**Calculated minimum direct gap, mean nearest-neighbour distance and effective electron mass for crystals that contain sulfur**

The table listed the minimum direct gap, mean nearest-neighbour distance and effective electron mass of 12 crystals that contain sulfur, calculated with PBEsol in Quantum ESPRESSO.

```
crystal     structure  minimum direct gap (eV)  mean nearest-neighbour distance (Å)  electron mass (mₑ)
Cd5Se4S           R3m                     0.47                                2.602                 0.1
Zn5TeS4         I-4m2                     1.14                                2.361                 0.1
ZnS               R3m                     2.12                                2.318                 0.2
ZnIn2S4           I-4                     1.51                                2.374                 0.2
BaPb3Se2S2       R-3m                     0.77                                3.032                 0.2
Li2Mg2CS         P4mm                     1.31                                2.193                 0.2
Mg6TeS5          P3m1                     1.07                                2.469                 0.2
Ga4TeSeS2          Pm                     1.47                                2.377                 0.3
Na6LiAuS4        C2/m                     2.75                                2.534                 0.4
BeS          P4_2/mnm                     3.74                                2.075                 0.5
RbLiS2           P3m1                     1.36                                2.600                 0.7
K6InAuS4          R-3                     0.85                                2.787                 1.5
```

- The crystals with the larger minimum direct gap generally had the smaller mean nearest-neighbour distance.
- The tendency did not hold for Na6LiAuS4 and Li2Mg2CS. With a larger minimum direct gap (2.75 eV against 1.31 eV), Na6LiAuS4 nevertheless had the larger mean nearest-neighbour distance of the two (2.534 Å against 2.193 Å).
- The mean nearest-neighbour distance ranged from 2.075 Å for BeS to 3.032 Å for BaPb3Se2S2.